The table lists the mean nearest-neighbour distance and minimum direct gap of 12 single layers that contain sulfur, as calculated with SCAN in GPAW.

| crystal | mean nearest-neighbour distance (Å) | minimum direct gap (eV) |
|---|---|---|
| GeSeS | 2.4677 | 0.96 |
| Sb2S3 | 2.7100 | 1.19 |
| MoSeS | 2.4457 | 1.66 |
| SnSeS | 2.6274 | 1.72 |
| GaInSeS | 2.4986 | 1.78 |
| InBiS3 | 2.6636 | 2.05 |
| In2SeS | 2.5830 | 2.11 |
| ZnAl2S4 | 2.2541 | 2.17 |
| PtS2 | 2.3764 | 2.33 |
| Ga2SeS | 2.4021 | 2.73 |
| GaS | 2.3432 | 2.94 |
| AlS | 2.3133 | 3.07 |

Of all entries, AlS has the largest minimum direct gap, at 3.07 eV, while GeSeS has the smallest, at 0.96 eV. Crystals with a larger mean nearest-neighbour distance tend to have a smaller minimum direct gap. This tendency is not followed by InBiS3 and GeSeS. Although InBiS3 has the larger mean nearest-neighbour distance (2.6636 Å, compared with 2.4677 Å for GeSeS), its minimum direct gap of 2.05 eV is larger than the 0.96 eV of GeSeS. For the 3 entries that contain gallium, the mean minimum direct gap comes to 2.48 eV. The other entries give a mean of 1.92 eV.